# Mean nearest-neighbour distance, ionisation energy and band gap of films with (001) faces

The table lists the mean nearest-neighbour distance, ionisation energy and band gap of 8 films with (001) faces, as calculated with PBEsol in GPAW.

```
crystal      crystal structure                     film  mean nearest-neighbour distance (Å)  ionisation energy (eV)  band gap (eV)
GeO2(001)               rutile                    4.3 Å                                1.800                    6.88            0.5
TiO2(001)                 Pnma                    4.5 Å                                1.852                    6.42            2.2
NaBr(001)            rock salt                    8.9 Å                                2.930                    6.38            4.3
LiI(001)             rock salt                   14.8 Å                                2.888                    5.99            4.2
ZrO2(001)             P4_2/mnm                    8.1 Å                                1.998                    5.18            3.0
BiS2(001)                 C2/m                   13.2 Å                                2.426                    4.91            1.0
HfTiO4(001)               P2_1                   10.2 Å                                1.933                    4.23            2.5
CaO(001)                     –  14 Å, Ca at the surface                                2.356                    4.12            3.1
```

The band gap ranges from 0.5 eV for GeO2(001) to 4.3 eV for NaBr(001). The band gap is mostly larger where the mean nearest-neighbour distance is larger. This tendency is not followed by BiS2(001) and ZrO2(001). Although BiS2(001) has the larger mean nearest-neighbour distance (2.426 Å against 1.998 Å), its band gap is smaller (1.0 eV against 3.0 eV).